This table gathers 11 films with (0001) faces and gives the surface energy, work function and mean nearest-neighbour distance of each, as PBEsol predicts them in VASP 6.6.1.

| crystal | crystal structure | film | surface energy (J/m²) | work function (eV) | mean nearest-neighbour distance (Å) |
|---|---|---|---|---|---|
| CrSi2(0001) | P6_422 | 6.3 Å | 2.18 | 4.340 | 2.399 |
| Al3Ni2(0001) | P-3m1 | 14.6 Å | 1.86 | 4.349 | 2.415 |
| Ru(0001) | hcp | 8.5 Å | 3.06 | 5.127 | 2.569 |
| TaSi2(0001) | P6_222 | 13.1 Å | 2.61 | 4.269 | 2.574 |
| NbSi2(0001) | P6_222 | 6.6 Å | 2.51 | 4.138 | 2.580 |
| Pd(0001) | P6_3/mmc | 6.8 Å | 1.65 | 5.367 | 2.733 |
| Te(0001) | P3_121 | 10.0 Å | 0.48 | 4.457 | 2.801 |
| Al(0001) | P6_3/mmc | 11.7 Å | 0.97 | 4.157 | 2.834 |
| Zr(0001) | hcp | 15.4 Å | 1.76 | 4.325 | 3.073 |
| Mg(0001) | R-3m | 13.0 Å | 0.62 | 3.770 | 3.166 |
| Pb(0001) | hcp | 8.8 Å | 0.47 | 4.166 | 3.442 |

The table shows an opposing tendency: a higher surface energy usually goes with a smaller mean nearest-neighbour distance. With a surface energy of 3.06 J/m², Ru(0001) outranks CrSi2(0001) at 2.18 J/m². Its mean nearest-neighbour distance, however, comes out larger: 2.569 Å for Ru(0001) against 2.399 Å for CrSi2(0001). A further counterexample comes from TaSi2(0001) and Al3Ni2(0001). TaSi2(0001) carries the higher surface energy (2.61 J/m² against 1.86 J/m²), and still its mean nearest-neighbour distance comes out larger, at 2.574 Å compared with 2.415 Å for Al3Ni2(0001). The mean surface energy reaches 2.43 J/m² in the 3 crystals that contain silicon and 1.36 J/m² in the remaining crystals.